# Calculated maximum shift of a host atom and gap between filled and empty levels for point defects in crystals that contain tellurium

Here are 14 point defects in crystals that contain tellurium with their maximum shift of a host atom and gap between filled and empty levels. These values come from PBE calculations run in the unnamed code.

| crystal | crystal structure | defect | max. shift of a host atom (Å) | gap between filled and empty levels (eV) |
|---|---|---|---|---|
| Cd5Hg2Te6Se | Imm2 | Cd-on-Hg antisite, cell of 28 atoms | 0.01 | 0.149 |
| MgZnCdTe3 | P3m1 | Cd interstitial, cell of 25 atoms | 0.12 | 0.036 |
| MgZn2Te3 | Pmm2 | Zn interstitial, cell of 25 atoms | 0.18 | 0.403 |
| CdPb5Te6 | C2/m | Pb vacancy (site 1 of 3), cell of 23 atoms | 0.24 | 0.000 |
| Pb4TeSeS2 | R3m | Pb vacancy (next to 6 S), cell of 31 atoms | 0.28 | 0.000 |
| ZnHg2TeS2 | Imm2 | Hg-on-Te antisite, cell of 30 atoms | 0.29 | 0.088 |
| Mg4TeSe3 | R3m | Se vacancy (site 2 of 3), −3% biaxial strain in the (0001) plane, cell of 31 atoms | 0.33 | 1.274 |
| ZnCdTe2 | R3m | Cd-on-Te antisite (next to 1 Cd and 3 Zn), cell of 28 atoms | 0.44 | 0.000 |
| Au2BiSbTe4 | P1 | F interstitial, cell of 33 atoms | 0.57 | 0.000 |
| ZrTe5 | – | Zr vacancy, sheet, cell of 35 atoms | 0.62 | 0.000 |
| CdTe | zinc blende | H interstitial, cell of 33 atoms | 0.63 | 0.000 |
| Cd2TeSe | P3m1 | Te vacancy, cell of 35 atoms | 0.77 | 0.631 |
| GaCuTe2 | I-42d | Te-on-Cu antisite, cell of 32 atoms | 1.29 | 0.000 |
| CrAgTe2 | R3m | C interstitial, cell of 29 atoms | 2.64 | 0.118 |

The maximum shift of a host atom ranges from 0.01 Å for the Cd-on-Hg antisite in Cd5Hg2Te6Se up to 2.64 Å for the C interstitial in CrAgTe2. In this table I can't see any clear relation between maximum shift of a host atom and gap between filled and empty levels.